For 11 crystals that contain oxygen, the densities were calculated with PBEsol, using the unnamed code. The results are given in the table below. The mean atomic mass in the table is not a result of the calculations. It follows directly from the formula.

| crystal | density (g/cm³) | mean atomic mass (u) |
|---|---|---|
| BiOF (P4/nmm) | 9.4 | 81.33 |
| PbO2 (rutile) | 9.3 | 79.73 |
| Ag2O (Pn-3m) | 7.4 | 77.25 |
| CoPt3O6 (Cmmm) | 11.2 | 74.02 |
| HfO2 (P2_12_12) | 10.6 | 70.16 |
| Ta2O5 (I4/mmm) | 5.6 | 63.13 |
| VPbO3 (P4mm) | 7.5 | 61.23 |
| Rh2O3 (corundum) | 8.1 | 50.76 |
| Mg3SnO (Pm-3m) | 4.2 | 41.52 |
| CuO (P4_2/mmc) | 6.2 | 39.77 |
| CaVO3 (cubic perovskite) | 4.4 | 27.80 |

The density and the mean atomic mass mostly move in the same direction. A crystal with a higher density usually also has a higher mean atomic mass. One exception: CoPt3O6 has a higher density than BiOF (11.2 g/cm³ against 9.4 g/cm³), while the mean atomic mass of CoPt3O6 is lower (74.02 u against 81.33 u).

Density equals mean atomic mass divided by volume per atom. For BiOF, the mean atomic mass is higher than for CoPt3O6, but the volume per atom is 14.3 Å³ against 11.0 Å³. The larger volume explains why BiOF is still the less dense of the two. The density ranges from 4.2 g/cm³ for Mg3SnO to 11.2 g/cm³ for CoPt3O6.